**Crystals that contain magnesium: bulk modulus, volume per atom and Young's modulus**

This log entry collects the bulk modulus, volume per atom and Young's modulus of 13 crystals that contain magnesium, calculated at the MACE-MPA-0 level in MACE.

```
crystal      structure  bulk modulus (GPa)  volume per atom (Å³)  Young's modulus (GPa)
RbMg2AsSe        I-4m2               31.30                  32.6                   17.7
Ca2Mg4Bi3As         Cm               37.54                  28.9                   55.2
Mg3Se2S          I-4m2               50.99                  25.9                   48.9
Mg2Zn3CdS6        P3m1               59.95                  22.2                   61.6
Mg5ZnSe6        P4/mmm               62.50                  20.6                  100.8
Li2MgPb        Heusler               22.48                  20.2                   31.6
MgGa2P2           R-3m               71.35                  19.8                   90.6
Mg4CoNi           C222               60.58                  17.3                   63.3
MgZnCdO3            P1               99.33                  13.8                   82.8
CaMgRh4O8        F-43m              148.99                  12.3                   76.7
Mg2ZnSnO4       P4/mmm              137.80                  11.8                  105.4
CaMgGe4O10          P1              129.89                  11.4                  178.1
Mg4SiGeO8         C2/m              145.91                  10.4                  199.8
```

As a rule, though with exceptions, the bulk modulus is higher in crystals whose Young's modulus is higher. Compared with CaMgRh4O8, Mg5ZnSe6 has a higher Young's modulus, 100.8 GPa against 76.7 GPa, and nevertheless a lower bulk modulus, 62.50 GPa against 148.99 GPa.